We calculated the distance to the site's neighbours and change in volume per atom for 16 lead-doped crystals and collected the results in the table below. The method was MACE-MPA-0, and the program was MACE 0.3.16.

```json
[
  {"crystal": "GaAlP2", "crystal structure": "P3m1", "defect": "Pb-doped, cell of 36 atoms", "mean distance to neighbours (Å)": 2.686, "change in volume (%)": 2.3},
  {"crystal": "MnNiSb", "crystal structure": "half-Heusler", "defect": "Pb-doped, cell of 24 atoms", "mean distance to neighbours (Å)": 2.628, "change in volume (%)": 1.1},
  {"crystal": "Al3Cu2Ru", "crystal structure": "Pmma", "defect": "Pb-doped, cell of 24 atoms", "mean distance to neighbours (Å)": 2.891, "change in volume (%)": 4.2},
  {"crystal": "Ga2S3", "crystal structure": "P6_1", "defect": "Pb-doped, cell of 30 atoms", "mean distance to neighbours (Å)": 2.729, "change in volume (%)": 4.7},
  {"crystal": "Al3Ga3AsP5", "crystal structure": "Cm", "defect": "Pb-doped, cell of 24 atoms", "mean distance to neighbours (Å)": 2.637, "change in volume (%)": 2.9},
  {"crystal": "Ti2AlN", "crystal structure": "P6_3/mmc", "defect": "Pb-doped, cell of 32 atoms", "mean distance to neighbours (Å)": 2.952, "change in volume (%)": 1.7},
  {"crystal": "Al2BP3", "crystal structure": "P3m1", "defect": "Pb-doped, cell of 24 atoms", "mean distance to neighbours (Å)": 2.613, "change in volume (%)": 2.9},
  {"crystal": "ZnTe", "crystal structure": "wurtzite", "defect": "Pb-doped, cell of 36 atoms", "mean distance to neighbours (Å)": 3.049, "change in volume (%)": 2.4},
  {"crystal": "ScTaMo4", "crystal structure": "F-43m", "defect": "Pb-doped, cell of 24 atoms", "mean distance to neighbours (Å)": 3.178, "change in volume (%)": 0.6},
  {"crystal": "InAgSe2", "crystal structure": "R-3m", "defect": "Pb-doped, cell of 28 atoms", "mean distance to neighbours (Å)": 3.009, "change in volume (%)": 1.3},
  {"crystal": "BaIn2O4", "crystal structure": "P2_1/m", "defect": "Pb-doped, cell of 28 atoms", "mean distance to neighbours (Å)": 2.358, "change in volume (%)": 2.0},
  {"crystal": "ZrO2", "crystal structure": "P4_2/nmc", "defect": "Pb-doped, cell of 24 atoms", "mean distance to neighbours (Å)": 2.138, "change in volume (%)": 2.0},
  {"crystal": "GaInCu2O4", "crystal structure": "Pmma", "defect": "Pb-doped, cell of 32 atoms", "mean distance to neighbours (Å)": 2.342, "change in volume (%)": 4.9},
  {"crystal": "Zr3CN2", "crystal structure": "P-3m1", "defect": "Pb-doped, cell of 24 atoms", "mean distance to neighbours (Å)": 2.433, "change in volume (%)": 2.6},
  {"crystal": "PtAs2", "crystal structure": "Pa-3", "defect": "Pb-doped, cell of 24 atoms", "mean distance to neighbours (Å)": 2.684, "change in volume (%)": 2.9},
  {"crystal": "Sc2InN3", "crystal structure": "Amm2", "defect": "Pb-doped, cell of 24 atoms", "mean distance to neighbours (Å)": 2.310, "change in volume (%)": 2.0}
]
```

In this set of crystals, the distance to the site's neighbours told us little about the change in volume per atom. We saw no clear pattern between them. A close look at Pb-doped BaIn2O4 and Pb-doped GaInCu2O4 was useful. Their distance to the site's neighbours was almost equal, 2.358 Å and 2.342 Å, yet the change in volume per atom was 2.0 % for Pb-doped BaIn2O4 and 4.9 % for Pb-doped GaInCu2O4.